Crystals of space group Cm compared by refractive index, bulk modulus and static permittivity

Below are 8 crystals of space group Cm. The refractive index, bulk modulus and static permittivity shown for them are PBE results from the unnamed code.

\begin{tabular}{lrrr}
\hline
crystal & long-wavelength refractive index & bulk modulus (GPa) & static relative permittivity \\
\hline
Al3GaB2N6 & 2.2 & 223 & 13.7 \\
AlGa5N6 & 2.4 & 176 & 10.5 \\
YAlGaN3 & 2.4 & 155 & 13.6 \\
ScAl3In2N6 & 2.4 & 156 & 11.3 \\
YAlInN3 & 2.5 & 137 & 12.4 \\
ScAl2GaIn2N6 & 2.5 & 152 & 11.8 \\
ScGa2N3 & 2.5 & 154 & 12.4 \\
K4Na2Al2As3P & 2.6 & 22 & 12.2 \\
\hline
\end{tabular}

In the table, Al3GaB2N6 has the highest bulk modulus. That value is 223 GPa. At the other end sits K4Na2Al2As3P, with 22 GPa. Put the bulk modulus next to the refractive index. Where the bulk modulus is higher, the refractive index is mostly lower. Group the crystals. The 5 that contain gallium have a mean bulk modulus of 172 GPa. The remaining ones have a mean of 105 GPa.